## Density, lattice parameter c and band gap across crystals of space group Cmmm

10 crystals of space group Cmmm listed. Their density, lattice parameter c and band gap were calculated with PBEsol+U, run in SIESTA.

| crystal | density (g/cm³) | c (Å) | band gap (eV) |
|---|---|---|---|
| NaCoF4 | 3.4 | 3.13 | 2.16 |
| TiGeO4 | 5.0 | 2.94 | 1.30 |
| Ba2SrTi3O9 | 5.7 | 3.97 | 2.08 |
| GeSnO4 | 6.4 | 3.11 | 0.33 |
| Ba3Ti2SnO9 | 6.4 | 4.06 | 2.50 |
| Ba2SrHfTi2O9 | 6.6 | 4.04 | 2.38 |
| Ba2SrHf2TiO9 | 7.4 | 4.10 | 2.74 |
| ZrTi2Pb3O9 | 8.1 | 4.04 | 2.36 |
| Ba2SrHf3O9 | 8.2 | 4.14 | 3.52 |
| HfTi2Pb3O9 | 8.9 | 4.03 | 2.39 |

The lattice parameter c of Ba2SrHf3O9 is the largest here, 4.14 Å. That of TiGeO4 is the smallest, 2.94 Å. Crystals with a larger lattice parameter c mostly have a larger band gap too. Not without exceptions. ZrTi2Pb3O9 is an exception with respect to HfTi2Pb3O9. Its lattice parameter c is larger (4.04 Å against 4.03 Å), but its band gap is smaller (2.36 eV against 2.39 eV). Mean lattice parameter c for the 5 crystals that contain barium: 4.06 Å. For the rest: 3.45 Å. NaCoF4 and GeSnO4 have nearly the same lattice parameter c (3.13 Å and 3.11 Å). Their band gaps differ clearly: 2.16 eV and 0.33 eV.

Not all of these crystals may be possible to make. Calculations of this kind cannot tell. Some are only known on paper.